**Calculated formation energy, volume per atom and density of crystals of space group Pmm2 that contain oxygen**

The following table holds calculated formation energy, volume per atom and density for 14 crystals of space group Pmm2 that contain oxygen. The calculations used rev-vdW-DF2 and were run in VASP. Unlike the other columns, the mean atomic mass is taken from the formula, not from the calculations.

```
crystal	formation energy (eV/atom)	volume per atom (Å³)	density (g/cm³)	mean atomic mass (u)
Cr2SI2O	-0.889	22.9	4.89	67.6
Ti2TeCl2O	-1.616	20.5	4.18	51.7
MgSn3O4	-1.690	17.9	5.16	55.6
LaNbPb2O6	-2.378	17.4	7.09	74.2
Ca2TaBiO6	-2.571	16.5	5.70	56.6
TaPb2SbO6	-1.844	16.3	8.30	81.3
GeSnO2	-1.330	16.1	5.75	55.8
TaInPb2O6	-2.009	14.5	9.24	80.6
NiBiSO2	-0.609	13.7	8.02	66.3
InPb2PO6	-1.656	13.7	7.95	65.6
TiTaSn2O6	-2.358	13.0	7.20	56.2
AlFeBi2O6	-1.815	12.8	7.75	59.7
Re3WO12	-1.702	12.5	7.76	58.4
Ti2AlFeO6	-2.341	11.2	4.08	27.5
```

Crystals with a higher density tend to have a higher mean atomic mass as well, though not without exception. TiTaSn2O6 and Cr2SI2O go against this tendency: TiTaSn2O6 has the higher density of the two (7.20 g/cm³ against 4.89 g/cm³), yet its mean atomic mass, 56.2 u, is lower than that of Cr2SI2O, 67.6 u. That Cr2SI2O is less dense than TiTaSn2O6 although its atoms are heavier is explained by the space they occupy. Each atom of Cr2SI2O takes 22.9 Å³, each atom of TiTaSn2O6 only 13.0 Å³. Taking the 4 crystals that contain lead as a group, their mean density is 8.14 g/cm³, against 6.05 g/cm³ for all others. Of the crystals in the table, TaInPb2O6 has the highest density, 9.24 g/cm³, and Ti2AlFeO6 the lowest density, 4.08 g/cm³.